Computed Debye temperature, Poisson's ratio, volume per atom and minimum optical phonon frequency across a set of crystals of space group Cm that contain germanium

Listed here are 9 crystals of space group Cm that contain germanium together with their Debye temperature, Poisson's ratio, volume per atom and minimum optical phonon frequency, which were obtained from PET-OMat-S calculations in UPET 0.3.1.

```
crystal,elastic Debye temperature (K),Poisson's ratio,volume per atom (Å³),min. optical phonon at Γ (cm⁻¹)
Ta5Nb5Ge6,404.5,0.256,16.94,87.3
ZrSi5Ge4C2,386.6,0.309,18.57,44.4
Ge2PbTe2Se,163.9,0.290,29.70,30.7
NbW2Si5Ge,549.9,0.200,14.33,120.4
SiGe5Sn6,247.6,0.242,29.71,32.7
TaW3Si7Ge,528.6,0.203,14.14,97.7
W3Si5Ge,528.7,0.206,13.95,114.3
Si2Ge3Sn,341.3,0.224,24.35,67.5
ZrHfSi3Ge,419.6,0.238,17.03,97.7
```

Across the table, the volume per atom ranges from 13.95 Å³ for W3Si5Ge to 29.71 Å³ for SiGe5Sn6. There is a general tendency for the Debye temperature to be lower where the volume per atom is larger. Compared with TaW3Si7Ge, NbW2Si5Ge has a larger volume per atom (14.33 Å³ vs. 14.14 Å³) and still a higher Debye temperature (549.9 K vs. 528.6 K), contrary to the trend. On average, crystals that contain tungsten (3 of them) show a volume per atom of 14.14 Å³, and the others one of 22.72 Å³.

Some of these crystals exist only on paper, and calculations of this kind cannot show whether all of them can be made.